The table below lists the minimum direct gap, volume per atom, density and formation energy of 13 crystals that contain lead, all calculated with TPSS in VASP 6.6.1.

| crystal | minimum direct gap (eV) | volume per atom (Å³) | density (g/cm³) | formation energy (eV/atom) |
|---|---|---|---|---|
| Pb3SeS2 (I4/mmm) | 0.403 | 27.59 | 7.67 | −0.5783 |
| Cd2SnPb2S5 (R3m) | 0.735 | 23.72 | 6.43 | −0.5303 |
| Si4GePbN8 (R3m) | 1.099 | 9.81 | 6.10 | −0.2975 |
| CdPbS2 (R-3m) | 1.205 | 23.45 | 6.79 | −0.5514 |
| CsPbI3 (cubic perovskite) | 1.600 | 52.44 | 4.56 | −1.1223 |
| RbPbBr3 (cubic perovskite) | 1.873 | 42.54 | 4.16 | −1.3522 |
| PbZrO3 (cubic perovskite) | 2.430 | 14.43 | 7.97 | −2.5020 |
| HfPbO3 (cubic perovskite) | 2.466 | 14.06 | 10.24 | −2.5983 |
| ScNbPb2O6 (Amm2) | 2.540 | 14.06 | 7.66 | −2.3054 |
| Hf2TiPb3O9 (Pm) | 2.548 | 13.74 | 9.43 | −2.5498 |
| ScTaPb2O6 (Fm-3m) | 2.595 | 13.62 | 8.98 | −2.3980 |
| ScTaPb2O6 (Amm2) | 2.771 | 13.89 | 8.80 | −2.4193 |
| PbSO3 (P2_1/m) | 3.438 | 14.68 | 6.50 | −1.2842 |

As a rule, though not without exceptions, a higher density goes together with a lower formation energy in this table. CdPbS2 and RbPbBr3 go against this tendency. CdPbS2 has the higher density (6.79 g/cm³ against 4.16 g/cm³), yet its formation energy is higher: −0.5514 eV/atom against −1.3522 eV/atom. Likewise, Pb3SeS2 has a higher density than PbSO3 (7.67 g/cm³ versus 6.50 g/cm³), but its formation energy is higher, with −0.5783 eV/atom for Pb3SeS2 compared with −1.2842 eV/atom for PbSO3. If we split the table, the 7 crystals that contain oxygen come to a mean formation energy of −2.2939 eV/atom, and the remaining ones to −0.7387 eV/atom.